Calculated with PBE in the unnamed code: volume per atom and density of 11 crystals of space group I-4m2. Unlike the other columns, the mean atomic mass needs no calculation. The formula fixes it.

```
crystal  mean atomic mass (u)  volume per atom (Å³)  density (g/cm³)
AlN                     20.49                  10.7             3.19
Mg2ZnO3                 27.00                  12.3             3.66
KSi3                    30.84                  22.3             2.30
Al2InN3                 35.13                  12.3             4.76
Mg2CdS3                 42.87                  24.0             2.96
ZrSi2                   49.13                  19.4             4.21
Zn3Se2S                 64.36                  22.4             4.78
GaIn2P3                 65.38                  24.5             4.43
ZnSe                    72.18                  23.5             5.09
Cd2HgS3                 86.93                  26.3             5.49
SnTe                   123.16                  46.8             4.37
```

Of all entries, SnTe shows the largest volume per atom (46.8 Å³) and AlN the smallest (10.7 Å³). Crystals with a larger volume per atom mostly have a higher mean atomic mass as well. Against the trend, Mg2CdS3 has a larger volume per atom than Zn3Se2S, 24.0 Å³ against 22.4 Å³, and a mean atomic mass that is lower, 42.87 u against 64.36 u.